**Crystals of three elements compared by shear modulus and formation energy**

We start from 15 crystals of three elements. For each of them the table gives the shear modulus and formation energy, calculated at the PET-OMAD-S level with UPET.

```
crystal,shear modulus (GPa),formation energy (eV/atom)
Cu4SbAs (P4mm),31,0.0283
Cu2AuSn (Ama2),28,-0.0265
AlCuAg (R3m),44,-0.0479
Al2CuAg (P-6m2),33,-0.0962
AlIn2P3 (Imm2),33,-0.3202
Cd3Te2Se (P3m1),14,-0.4258
NbMo2B6 (R-3m),169,-0.4823
NaAsSe2 (R3m),19,-0.5041
Hf4Si3Ge (P2/m),52,-0.5365
WMo2N3 (Cmc2_1),205,-0.5523
LiTlSe2 (I-42d),12,-0.5869
KLi3I4 (Pm-3m),10,-1.3061
Ba2PCl (R-3m),16,-1.6746
Hf4Ti3N7 (C2/m),153,-1.9309
Y4SeS3 (Pm-3m),36,-2.0669
```

The formation energy is highest for Cu4SbAs, at 0.0283 eV/atom, and lowest for Y4SeS3, at -2.0669 eV/atom. In this table the formation energy and the shear modulus show no clear relation to each other. The 4 crystals that contain copper have a mean formation energy of -0.0356 eV/atom, the others one of -0.9442 eV/atom.